This table collects calculated values of density of states near the Fermi level and maximum atomic spin moment for 15 films with (001) faces. The calculations used PBEsol as implemented in GPAW 26.7.0.

| crystal | crystal structure | film | DOS within 0.2 eV of the Fermi level (states/eV per atom) | max. spin moment of an atom (μB) |
|---|---|---|---|---|
| FeSb2(001) | Pnnm | 4.7 Å | 0.7 | 1.906 |
| Ni4Pd(001) | C2/m | 5.3 Å | 1.8 | 0.839 |
| Co2PdPt(001) | – | 9 Å, Pd at the surface | 1.3 | 1.959 |
| Co(001) | Fd-3m | 7.5 Å | 1.2 | 1.844 |
| Fe3Ni2(001) | – | 13 Å, Ni at the surface | 0.9 | 2.595 |
| Fe7Mo2(001) | – | 13 Å, Mo at the surface | 1.0 | 2.408 |
| ZrTiCu(001) | – | 11 Å, Ti at the surface | 1.0 | 0.838 |
| CoIr2(001) | C2/c | 10.8 Å | 1.3 | 1.455 |
| NiCu(001) | C2/m | 3.8 Å | 1.8 | 0.293 |
| Cr3Se4(001) | C2/m | 11.2 Å | 0.4 | 3.161 |
| MnAu2(001) | I4/mmm | 13.0 Å | 0.5 | 3.797 |
| MnGa(001) | P2_13 | 9.4 Å | 0.8 | 3.183 |
| Co3Pd2(001) | C2/m | 8.2 Å | 1.2 | 1.961 |
| CoPt(001) | C2/m | 4.4 Å | 1.2 | 1.962 |
| AlCo3(001) | – | 8 Å, Al at the surface | 1.2 | 1.584 |

For the 3 crystals that contain nickel, the mean density of states near the Fermi level is 1.5 states/eV per atom. It is 1.0 states/eV per atom for all other crystals. Where the density of states near the Fermi level is higher, the maximum atomic spin moment is usually smaller. Co2PdPt(001) and ZrTiCu(001) form an exception. The density of states near the Fermi level of Co2PdPt(001) (1.3 states/eV per atom) is higher than that of ZrTiCu(001) (1.0 states/eV per atom). Even so, the maximum atomic spin moment of Co2PdPt(001) (1.959 μB) is larger than that of ZrTiCu(001) (0.838 μB).